Point defects in crystals that contain silicon and their defect formation energy, maximum shift of a host atom and density of states near the Fermi level

In this section we compare 10 point defects in crystals that contain silicon. With r2SCAN+D3(BJ)-ATM in the unnamed code, we calculate their defect formation energy, maximum shift of a host atom and density of states near the Fermi level, which the table lists.

| crystal | crystal structure | defect | defect formation energy (eV) | max. shift of a host atom (Å) | DOS within 0.4 eV of the Fermi level (states/eV per atom) |
|---|---|---|---|---|---|
| Zr2PtIr3Si4 | P-4m2 | Zr interstitial, cell of 31 atoms | 4.62 | 1.0 | 0.358 |
| Si2GeC | P3m1 | Ge-on-C antisite (site 2 of 2), cell of 32 atoms | 0.19 | 0.5 | 0.102 |
| Zr2HfTiSi4 | Pm | Si interstitial, cell of 33 atoms | 4.07 | 0.4 | 0.330 |
| HfTiIr2Si4 | Pm | Hf vacancy, cell of 31 atoms | 1.28 | 0.3 | 0.467 |
| HfSi | Pnma | Si interstitial, cell of 33 atoms | 6.50 | 0.3 | 0.307 |
| TiMoSi2C4 | P3m1 | Si vacancy (site 2 of 2), cell of 31 atoms | 4.13 | 0.3 | 0.241 |
| TiReSi | P-62m | Si vacancy (6-fold site), cell of 26 atoms | 4.80 | 0.2 | 0.523 |
| LaSi | Pnma | Si vacancy, cell of 31 atoms | 2.34 | 0.1 | 0.818 |
| Ti3VSi2C2 | P3m1 | C vacancy (next to 6 Ti), cell of 31 atoms | 3.00 | 0.0 | 0.522 |
| Zr3Ti3SiGe2 | P-62m | Ge vacancy, cell of 26 atoms | 4.48 | 0.0 | 0.661 |

Of all the crystals here, the Si vacancy in LaSi shows the highest density of states near the Fermi level, at 0.818 states/eV per atom, while the Ge-on-C antisite in Si2GeC shows the lowest density of states near the Fermi level, at 0.102 states/eV per atom. Crystals with a larger maximum shift of a host atom tend to have a lower density of states near the Fermi level. The trend breaks for the Zr interstitial in Zr2PtIr3Si4 and the Si vacancy in TiMoSi2C4. Although the maximum shift of a host atom of the Zr interstitial in Zr2PtIr3Si4 is larger (1.0 Å, compared with 0.3 Å for the Si vacancy in TiMoSi2C4), the density of states near the Fermi level of the Zr interstitial in Zr2PtIr3Si4 is higher (0.358 states/eV per atom, compared with 0.241 states/eV per atom). Averaged over the 3 crystals that contain carbon, the density of states near the Fermi level is 0.288 states/eV per atom. For the remaining crystals, the mean is 0.495 states/eV per atom. The defect energies assume neutral defects and atoms exchanged with the pure elements.